Minimum direct gaps of crystals of space group P3m1 that contain nitrogen

The table lists the minimum direct gaps of 6 crystals of space group P3m1 that contain nitrogen, calculated with G0W0@PBE in VASP 6.6.1. The geometries used here were relaxed with PBE beforehand. Mean atomic mass is fixed by the formula and is not a result of the calculations.

```
crystal     mean atomic mass (u)  minimum direct gap (eV)
Ga3InN4                    47.50                    1.229
ScAlN2                     24.99                    4.471
Sc2InBN4                   33.95                    1.669
ScInPN                     51.19                    1.693
Al2GaN3                    27.62                    4.214
Sc3AlGa2N6                 32.11                    3.567
```

Of all entries, ScAlN2 has the largest minimum direct gap (4.471 eV) and Ga3InN4 the smallest minimum direct gap (1.229 eV). In most cases, a crystal with a higher mean atomic mass has a smaller minimum direct gap. ScInPN and Ga3InN4 are an exception. With 51.19 u against 47.50 u, ScInPN has the higher mean atomic mass, yet its minimum direct gap of 1.693 eV is larger than the 1.229 eV of Ga3InN4.